**Log entry: maximum gap near the Fermi level, change in volume per atom, substitution energy and distance to the site's neighbours of point defects in crystals that contain tin**

For 8 point defects in crystals that contain tin I ran rVV10 calculations in the unnamed code to get the maximum gap near the Fermi level, change in volume per atom, substitution energy and distance to the site's neighbours. The values are in the table.

```
crystal     crystal structure                                                              defect  max. gap near the Fermi level (eV)  change in volume (%)  substitution energy (eV)  mean distance to neighbours (Å)
GeSnBi4Te8               C2/m                                          Br-doped, cell of 28 atoms                                0.46                   0.2                    -0.488                            3.147
SnS2                     R-3m                                          Hf-doped, cell of 36 atoms                                0.47                   0.0                    -3.028                            2.598
Ge7SnSe8                   Cm                                          Bi-doped, cell of 32 atoms                                0.51                   1.0                     1.761                            2.865
Sn2SeS                 Pmn2_1                                          Br-doped, cell of 32 atoms                                0.56                   0.7                     0.140                            3.080
HfSnSe2S2                P3m1                                           F-doped, cell of 24 atoms                                0.57                  -1.7                    -1.497                            2.378
Pt2Sn3S10                C2/m                                          As-doped, cell of 45 atoms                                0.61                  -1.0                     1.858                            2.715
GeSnSeS                    Pm                                          Ga-doped, cell of 32 atoms                                0.61                  -0.4                     0.295                            2.546
SnS                      Pnma  P-doped, +2.4% biaxial strain in the (100) plane, cell of 32 atoms                                0.86                  -0.9                     1.947                            2.718
```

- I see a tendency for the maximum gap near the Fermi level to be larger where the substitution energy is higher.
- Compare Bi-doped Ge7SnSe8 and F-doped HfSnSe2S2. The substitution energy of Bi-doped Ge7SnSe8 is higher (1.761 eV against -1.497 eV), and still its maximum gap near the Fermi level is smaller (0.51 eV against 0.57 eV).
- The maximum gap near the Fermi level runs from 0.46 eV for Br-doped GeSnBi4Te8 up to 0.86 eV for P-doped SnS.

For the record: neutral defects only, and energies relative to the pure elements for any atoms exchanged.